The entries of the following table give the maximum atomic spin moment and outward shift of the neighbours of 8 point defects in crystals that contain nickel, as computed with PBE in the unnamed plane-wave code.

| crystal | crystal structure | defect | max. spin moment of an atom (μB) | mean outward shift of neighbours (Å) |
|---|---|---|---|---|
| MnNi6O8 | Fm-3m | Mn-on-Ni antisite, cell of 30 atoms | 3.73 | 0.0 |
| FeNi4 | I4/m | Ni vacancy, cell of 29 atoms | 2.85 | 0.0 |
| MnNi6Se8 | Fm-3m | Se vacancy (5-fold site), cell of 29 atoms | 2.83 | 0.2 |
| Fe4CoNi3 | Cmmm | Ni vacancy (next to 2 Co, 8 Fe and 2 Ni), cell of 31 atoms | 2.70 | 0.0 |
| Ba4FeNiO8 | Pc | O vacancy (site 8 of 8), cell of 27 atoms | 2.60 | 0.2 |
| NiPt3 | Cu3Au type | Ni-on-Pt antisite, cell of 32 atoms | 0.89 | 0.0 |
| NiAu | R-3m | Au-on-Ni antisite, cell of 32 atoms | 0.42 | 0.1 |
| YNi5 | P6/mmm | Ni vacancy (8-fold site), cell of 35 atoms | 0.42 | 0.0 |

No clear relation between the outward shift of the neighbours and the maximum atomic spin moment is apparent in this table.